### Films that contain arsenic: calculated electron affinity and band gap

The following table reports calculated electron affinity and band gap for 6 films that contain arsenic, obtained with LDA in Quantum ESPRESSO 7.5. The crystal structures used in these calculations had been relaxed beforehand with r2SCAN.

```json
[
  {"crystal": "AlInAsP(11-20)", "crystal structure": "P3m1", "film": "8.2 Å", "electron affinity (eV)": 4.1, "band gap (eV)": 1.59},
  {"crystal": "Al3AsPN(11-20)", "crystal structure": "P3m1", "film": "7.3 Å", "electron affinity (eV)": 4.3, "band gap (eV)": 1.22},
  {"crystal": "Al2GaAs3(010)", "crystal structure": "Imm2", "film": "12.2 Å", "electron affinity (eV)": 4.3, "band gap (eV)": 1.01},
  {"crystal": "Al3Ga2As5(11-20)", "crystal structure": "R3m", "film": "8.0 Å", "electron affinity (eV)": 4.3, "band gap (eV)": 1.05},
  {"crystal": "Al3As2P(010)", "crystal structure": "Imm2", "film": "17.9 Å", "electron affinity (eV)": 4.6, "band gap (eV)": 0.95},
  {"crystal": "In2SbAs(110)", "crystal structure": "I-42d", "film": "6.7 Å", "electron affinity (eV)": 4.7, "band gap (eV)": 0.27}
]
```

The band gap and the electron affinity are inversely correlated: where the band gap is larger, the electron affinity is usually smaller. The electron affinity ranges from 4.1 eV for AlInAsP(11-20) to 4.7 eV for In2SbAs(110).